### Table of minimum direct gap and lattice parameter a for a set of crystals of space group Pmm2

Calculations with PBEsol in CP2K 2026.2 have now been completed for 8 crystals of space group Pmm2, and the table presents the resulting minimum direct gap and lattice parameter a.

```
crystal    minimum direct gap (eV)   a (Å)
HfWO5                          0.3  3.8303
Ca2TiSnO6                      3.2  3.9224
AuSn2PO6                       0.4  4.0238
ScTaPb2O6                      2.5  4.0267
AuSn2AsO6                      0.4  4.0327
Ga3AlAs4                       0.5  4.0393
AlInAsP                        0.9  4.0900
BaSn2PbO6                      1.0  4.1615
```

At the upper end of the range, Ca2TiSnO6 reaches a minimum direct gap of 3.2 eV. At the lower end stands HfWO5, with 0.3 eV. No clear relation between minimum direct gap and lattice parameter a is apparent in this table.